Set out below are the Fermi velocity and density of states near the Fermi level of 7 crystals of space group I4/mmm. Every value was calculated with FLEUR, using PW91. The calculations start from structures that had been relaxed with PBE.

```
crystal  mean Fermi velocity (×10⁵ m/s)  DOS within 0.2 eV of the Fermi level (states/eV per atom)
Fe2PdPt                             4.2                                                       0.67
WGe2                                4.6                                                       0.30
MoGe2                               3.9                                                       0.26
TaMo2                               7.9                                                       0.43
TaNi2                               4.1                                                       0.45
MgCu2                              10.5                                                       0.32
Al2Cd                              13.5                                                       0.38
```

At 13.5 ×10⁵ m/s, the Fermi velocity of Al2Cd is the highest in the table, whereas that of MoGe2, at 3.9 ×10⁵ m/s, is the lowest. No evident connection between the Fermi velocity and the density of states near the Fermi level emerges from these values.